Crystals of space group I-4m2 that contain selenium and their computed formation energy and band gap

Here we gather the calculated formation energy and band gap of 17 crystals of space group I-4m2 that contain selenium. Every value was obtained with PBE using Quantum ESPRESSO.

| crystal | formation energy (eV/atom) | band gap (eV) |
|---|---|---|
| Cd5Te3Se2 | −0.5043 | 0.40 |
| HfTiSe4 | −1.0321 | 0.00 |
| Mg4CdSe5 | −1.1223 | 1.93 |
| Zn5Te3Se2 | −0.5360 | 0.89 |
| BeHg2Te2Se | −0.1887 | 0.00 |
| Cd2HgTe2Se | −0.3914 | 0.00 |
| ZnHg2Te2Se | −0.2560 | 0.00 |
| Hg5Te3Se2 | −0.1562 | 0.00 |
| ZnHg4Se5 | −0.2865 | 0.00 |
| Zn5TeSe4 | −0.6416 | 0.91 |
| Cd5TeSe4 | −0.5917 | 0.36 |
| CdPb4Se5 | −0.4190 | 0.78 |
| ZnCdTeSe | −0.5220 | 0.25 |
| CdHg2Te2Se | −0.2547 | 0.00 |
| ScGeSbTe2Se2 | −0.5133 | 0.00 |
| CdHgTeSe | −0.3315 | 0.00 |
| CdHg4Se5 | −0.2798 | 0.00 |

Of all the crystals in the table, Hg5Te3Se2 has the highest formation energy, at −0.1562 eV/atom, whereas Mg4CdSe5 has the lowest formation energy, at −1.1223 eV/atom. As a tendency, the crystals whose formation energy is higher show a smaller band gap, even if a few do not fit. CdPb4Se5 and HfTiSe4 run against this tendency. CdPb4Se5 has the higher formation energy (−0.4190 eV/atom against −1.0321 eV/atom), while its band gap of 0.78 eV is larger than the 0.00 eV of HfTiSe4. If we separate out the 8 crystals that contain mercury, their mean formation energy is −0.2681 eV/atom, while the others average −0.6536 eV/atom.